## Point defects in crystals that contain carbon: defect formation energy and maximum gap near the Fermi level

This table contains calculated defect formation energy and maximum gap near the Fermi level for 17 point defects in crystals that contain carbon. Method: PBE. Program: VASP.

```
crystal	crystal structure	defect	defect formation energy (eV)	max. gap near the Fermi level (eV)
C	diamond	C interstitial, cell of 33 atoms	11.38	0.89
Si4SnC5	P3m1	Sn-on-C antisite (site 5 of 5), cell of 30 atoms	6.28	0.77
Si5SnC6	R3	C vacancy (site 3 of 4), cell of 23 atoms	4.79	1.36
KCaCO3F	P-6m2	O vacancy, cell of 27 atoms	4.56	3.25
Al4C3	C2/m	Al vacancy (site 2 of 2), +1.2% biaxial strain in the (11-20) plane, cell of 27 atoms	4.48	1.69
SiC	R3m	Si-on-C antisite (site 5 of 5), cell of 40 atoms	4.19	0.49
TiSiC2	P3m1	C-on-Si antisite (site 2 of 4), cell of 48 atoms	4.14	0.27
SiSnC2	P3m1	C interstitial, cell of 37 atoms	3.67	0.25
Si6GeC5	P31m	Ge-on-C antisite (site 1 of 2), cell of 36 atoms	3.64	0.74
SrC2	C2/c	Sr interstitial, cell of 25 atoms	3.08	2.45
GeSiC2	P-4m2	Si-on-C antisite, cell of 32 atoms	2.90	0.86
Si7SnC8	Pm	H interstitial, cell of 33 atoms	2.67	1.83
GeC7	P-43m	H interstitial, cell of 65 atoms	2.20	1.00
Zn3CS	R32	C interstitial, cell of 31 atoms	1.60	0.64
LiC	Immm	Li interstitial, cell of 33 atoms	0.52	3.17
HfC	P6_3mc	H interstitial, cell of 33 atoms	0.30	0.70
SiSn3C4	P-43m	O interstitial, cell of 33 atoms	-0.73	1.15
```

The C interstitial in SiSnC2 has the smallest maximum gap near the Fermi level in the table, at 0.25 eV. The largest maximum gap near the Fermi level, 3.25 eV, is found for the O vacancy in KCaCO3F. In this set, the defect formation energy shows no clear dependence on the maximum gap near the Fermi level. Splitting the table into the 9 crystals that contain silicon and the rest gives a mean maximum gap near the Fermi level of 0.86 eV for the first group and 1.72 eV for the second. The defects considered carry no charge. Atoms added or removed are exchanged with the pure elements.